Calculated band gaps of crystals that contain antimony

For 8 crystals that contain antimony I calculated the band gaps with LDA, running the calculations in GPAW 26.7.0 with local orbitals. The table lists the results. The structures used here had already been relaxed with r2SCAN+rVV10. The column with the mean atomic mass comes from the formulas, not from the calculations.

| crystal | structure | mean atomic mass (u) | band gap (eV) |
|---|---|---|---|
| GeBiSbTe4 | Pm | 130.54 | 0.29 |
| Sn3Sb6Te11Se | Cm | 122.35 | 0.28 |
| Sn3Sb6Te7Se5 | P1 | 113.08 | 0.24 |
| Al3GaSbN3 | P3m1 | 39.31 | 0.00 |
| ScGe2SbTe5 | P3m1 | 105.55 | 0.43 |
| SnSb2Te4 | C2/m | 124.66 | 0.23 |
| SnSb2TeSe3 | P1 | 103.82 | 0.15 |
| Ge2Sb2Se5 | P-3m1 | 87.07 | 0.15 |

On the whole, a higher mean atomic mass goes with a larger band gap in this table. SnSb2Te4 has a higher mean atomic mass than ScGe2SbTe5 (124.66 u against 105.55 u), yet its band gap is smaller (0.23 eV against 0.43 eV). With LDA, calculated band gaps are usually below the measured ones.